Summary of minimum optical phonon frequency, shear modulus and elastic constant C11 in crystals that contain potassium

For 15 crystals that contain potassium, minimum optical phonon frequency, shear modulus and elastic constant C11 were calculated with PBEsol in GPAW and are tabulated below.

| crystal | structure | min. optical phonon at Γ (cm⁻¹) | shear modulus (GPa) | C11 (GPa) |
|---|---|---|---|---|
| K2AgI3 | P-3m1 | 38.5 | 4.96 | 23.82 |
| K3SbTe4 | I-43m | 29.0 | 4.05 | 24.65 |
| K4ZnAsP | R3m | 44.1 | 8.53 | 32.19 |
| KGaIn2 | F-43m | 61.4 | 2.84 | 41.03 |
| KAl2Ga | F-43m | 106.8 | 6.74 | 57.08 |
| KPO3 | R3m | -35.3 | 5.04 | 37.51 |
| K2NbBiO6 | Fm-3m | 79.4 | 98.72 | 338.43 |
| KInSe2 | I4/mcm | 63.8 | 14.00 | 41.14 |
| KMg2Ga | F-43m | 87.0 | 9.05 | 32.20 |
| K3Bi | Fm-3m | 55.3 | 7.10 | 16.55 |
| K2Be2SbAs | P-6m2 | 53.4 | 27.43 | 109.15 |
| K5Sr2Bi3 | I4/mmm | 28.0 | 9.60 | 29.31 |
| K4BeSb2 | R-3m | 28.1 | 5.57 | 25.53 |
| KMnAgS2 | I-4m2 | 67.5 | 13.31 | 76.43 |
| KLaZr2O6 | P4/mmm | -75.1 | 87.14 | 310.11 |

Crystals whose elastic constant C11 is higher tend to have a higher shear modulus as well. One case against the tendency is KGaIn2 versus K3Bi: elastic constant C11 41.03 GPa against 16.55 GPa, but shear modulus 2.84 GPa against 7.10 GPa, so the shear modulus of KGaIn2 is lower. Negative frequencies in the table denote imaginary modes, so the structure is not stable in this form.